Data set on films that contain oxygen: band gap and ionisation energy

In the table, 12 films that contain oxygen are listed together with their band gap and ionisation energy, obtained from PBE calculations performed in GPAW. These calculations start from structures relaxed with a different method, LDA.

```
crystal           crystal structure                    film  band gap (eV)  ionisation energy (eV)
GeO2(0001)                   P3_121                  11.2 Å          3.244                    8.23
LiNb2HO6(0001)                    –   9 Å, H at the surface          3.445                    7.86
ZnSnO3(001)                    C2/m                  17.4 Å          1.426                    7.65
TiSnO4(100)                   I-4m2                   3.8 Å          2.974                    7.63
ZrTiO4(100)                   I-4m2                   5.8 Å          2.674                    6.55
ZrHfO4(001)                  P2_1/c                  10.7 Å          3.631                    6.50
Mg2ZnCdO4(11-20)               P3m1                   6.6 Å          1.805                    5.68
CdO(110)                zinc blende                  10.6 Å          0.415                    5.66
TiO2(001)                  P4_2/mnm                   7.3 Å          1.550                    5.60
Ta2O5(010)                     Cmmm                   6.5 Å          2.000                    5.56
MgO(001)                  rock salt                  10.4 Å          3.730                    5.16
NaLiNb2O6(0001)                   –  9 Å, Na at the surface          4.075                    4.81
```

The ionisation energies and band gaps in the table show no consistent connection. Of the crystals listed, GeO2(0001) has the highest ionisation energy, 8.23 eV, and NaLiNb2O6(0001) has the lowest ionisation energy, 4.81 eV.